Here are calculated values for 8 crystals of the CsCl type, covering mean nearest-neighbour distance, density of states near the Fermi level and Drude plasma energy, obtained with optB88-vdW using VASP. The mean atomic mass in the table is not a calculated result but follows directly from the formula.

| crystal | mean nearest-neighbour distance (Å) | DOS within 0.2 eV of the Fermi level (states/eV per atom) | mean atomic mass (u) | Drude plasma energy (eV) |
|---|---|---|---|---|
| AlRu | 2.599 | 0.82 | 64.03 | 7.71 |
| MgPd | 2.744 | 0.45 | 65.36 | 7.75 |
| WMo | 2.749 | 0.54 | 139.90 | 7.50 |
| NbMo | 2.794 | 0.60 | 94.43 | 8.32 |
| TaMo | 2.796 | 0.61 | 138.45 | 8.00 |
| MgAu | 2.850 | 0.29 | 110.64 | 8.78 |
| MgAg | 2.868 | 0.29 | 66.09 | 8.48 |
| ZrMo | 2.888 | 1.73 | 93.59 | 8.38 |

There is a general tendency for the Drude plasma energy to be higher where the mean nearest-neighbour distance is larger, with some exceptions. This does not hold for ZrMo and MgAu: the mean nearest-neighbour distance of ZrMo is larger (2.888 Å compared with 2.850 Å), but its Drude plasma energy is lower, 8.38 eV against 8.78 eV.